**Electron affinity and band gap of films that contain oxygen**

Listed below are the electron affinity and band gap of 9 films that contain oxygen. The values were calculated with the unnamed plane-wave code at the PBEsol level.

```
crystal      crystal structure    film  electron affinity (eV)  band gap (eV)
Si2N2O(110)             Cmc2_1   9.4 Å                   3.090            3.6
HfO2(001)                 Pbca   5.1 Å                   4.182            3.2
Cu2O(111)                Pn-3m   9.8 Å                   4.286            0.6
SiO2(100)             P4_32_12   7.5 Å                   2.368            5.7
CdSO4(100)              Pmn2_1   9.8 Å                   4.710            2.9
CaO2(010)                 C2/c   3.5 Å                   2.301            2.9
SrZnO2(010)               Pnma   8.3 Å                   2.654            1.6
HfTiO4(010)                 Pc   4.9 Å                   4.343            3.4
GdNbO4(101)             I4_1/a  14.2 Å                   2.490            2.9
```

No clear relation between band gap and electron affinity is apparent in this set.